Computed ionisation energy, band gap and electron affinity for films with (11-20) faces

The table below gives the ionisation energy, band gap and electron affinity of 9 films with (11-20) faces, all calculated with PBE+D3(BJ) in CP2K 2026.2. Bear in mind that the structures were relaxed with a different method, PBEsol, before these runs.

\begin{tabular}{lrrrrr}
\hline
crystal & crystal structure & film & ionisation energy (eV) & band gap (eV) & electron affinity (eV) \\
\hline
NaLiCl2(11-20) & R-3m & 9.4 Å & 6.396 & 4.608 & 1.79 \\
Mg2Zn2TeSe3(11-20) & – & 8 Å, Te at the surface & 5.731 & 2.378 & 3.35 \\
Zn3TeSeS(11-20) & P3m1 & 8.1 Å & 5.399 & 2.001 & 3.40 \\
SiC(11-20) & wurtzite & 9.2 Å, H-capped & 5.089 & 2.911 & 2.18 \\
HgZnTe2(11-20) & R3m & 6.7 Å & 4.995 & 1.124 & 3.87 \\
Al2Ga2InSb5(11-20) & R3m & 4.4 Å & 4.933 & 1.195 & 3.74 \\
SiC3(11-20) & R3m & 5.6 Å & 4.916 & 0.426 & 4.49 \\
Al2In3Sb4As(11-20) & R3m & 6.7 Å & 4.758 & 0.203 & 4.55 \\
La2SeO2(11-20) & P-3m1 & 8.1 Å & 3.998 & 2.152 & 1.85 \\
\hline
\end{tabular}

If you compare two crystals, the one with the higher ionisation energy usually has the larger band gap as well. There are exceptions, such as HgZnTe2(11-20) compared with La2SeO2(11-20). The ionisation energy is higher for HgZnTe2(11-20), at 4.995 eV rather than 3.998 eV, and yet the band gap is smaller, at 1.124 eV rather than 2.152 eV. The ionisation energy is highest for NaLiCl2(11-20), at 6.396 eV, and lowest for La2SeO2(11-20), at 3.998 eV.